### Band gaps for a set of crystals of space group I-42m

For this part of the work we calculated the band gaps of 10 crystals of space group I-42m, using LDA as implemented in GPAW, and the results are collected in the table below. Structural relaxation had already been carried out with r2SCAN before these values were calculated. We list the mean atomic mass only for reference, since it follows from the chemical formula and not from the calculations.

```
crystal     band gap (eV)  mean atomic mass (u)
In4AsPN2              0.0                 74.15
Ga2TlCuTe4            0.0                114.72
MgCu2GeTe4            0.0                 91.80
Cu3BiTe4              0.0                113.75
BeAg2PbS4             0.0                 70.02
BeAg2SnS4             0.3                 58.96
Si7Sn                 0.4                 39.41
BeAg2GeS4             0.6                 53.20
Li2CdGeTe4            0.7                 88.66
Li2GaInS4             1.9                 40.83
```

As the band gap becomes larger, the mean atomic mass generally becomes lower, though a few crystals may depart from this pattern. The comparison between Li2CdGeTe4 and BeAg2SnS4 runs the other way. Although the band gap of Li2CdGeTe4 is larger, at 0.7 eV against 0.3 eV, its mean atomic mass is higher, at 88.66 u against 58.96 u. For the rest of the table the mean band gap is 0.6 eV, whereas for the 3 crystals that contain copper it is 0.0 eV.